This table holds calculated band gap and effective electron mass for 7 crystals of four elements. The method was optB88-vdW+U, and the program was VASP 6.6.1. Relaxation of the structures preceded these runs and used PBEsol. The mean atomic mass was not computed in these runs. It is set by the composition.

\begin{tabular}{lrrrr}
\hline
crystal & structure & band gap (eV) & mean atomic mass (u) & electron mass (mₑ) \\
\hline
MgZnSi2O6 & R3 & 4.98 & 24.18 & 0.40 \\
MgHf2ZnO6 & R3 & 4.78 & 54.27 & 0.44 \\
GdYSc2O6 & Pmn2\_1 & 4.46 & 43.21 & 1.76 \\
MgZnGe2O6 & R3 & 3.30 & 33.09 & 0.29 \\
MgZnSn2O6 & R3 & 2.30 & 42.31 & 0.25 \\
CaZnSO & Pmm2 & 2.15 & 38.38 & 0.36 \\
Ca2Zn2S3O & Pmm2 & 1.89 & 40.39 & 0.28 \\
\hline
\end{tabular}

In most cases, where the effective electron mass is larger, the band gap is larger. Not all pairs follow the trend. GdYSc2O6 has a larger effective electron mass than MgZnSi2O6 (1.76 mₑ vs. 0.40 mₑ). Its band gap is smaller, though: 4.46 eV vs. 4.98 eV.